### Mean nearest-neighbour distance and density of states near the Fermi level across films that contain copper

This table holds mean nearest-neighbour distance and density of states near the Fermi level for 9 films that contain copper, all calculated in VASP 6.6.1 at the PBEsol level.

| crystal | crystal structure | film | mean nearest-neighbour distance (Å) | DOS within 0.2 eV of the Fermi level (states/eV per atom) |
|---|---|---|---|---|
| CuO(101) | P4_2/mmc | 5.0 Å | 1.837 | 0.657 |
| BaCu2As2(101) | – | 8 Å, As at the surface | 2.541 | 0.472 |
| Al2Cu3(100) | C2/m | 3.5 Å | 2.495 | 0.381 |
| NiCu6(001) | C2/m | 22.5 Å | 2.479 | 0.416 |
| Al5Cu(100) | Cmmm | 3.9 Å | 2.594 | 0.581 |
| ZnCu(110) | CsCl type | 6.2 Å | 2.502 | 0.377 |
| NiCu3Au2(010) | – | 11 Å, Au at the surface | 2.497 | 0.373 |
| Cu3Pt2(10-11) | R-3m | 6.9 Å | 2.491 | 0.860 |
| Hf2Al3Cu(010) | Cm | 6.4 Å | 2.605 | 0.712 |

At the top of the mean nearest-neighbour distance range is Hf2Al3Cu(010) with 2.605 Å. At the bottom is CuO(101) with 1.837 Å. In this set, density of states near the Fermi level does not follow mean nearest-neighbour distance in any clear way. The mean nearest-neighbour distance of NiCu3Au2(010) and Cu3Pt2(10-11) is almost equal, 2.497 Å and 2.491 Å. Their density of states near the Fermi level differs clearly: 0.373 states/eV per atom against 0.860 states/eV per atom.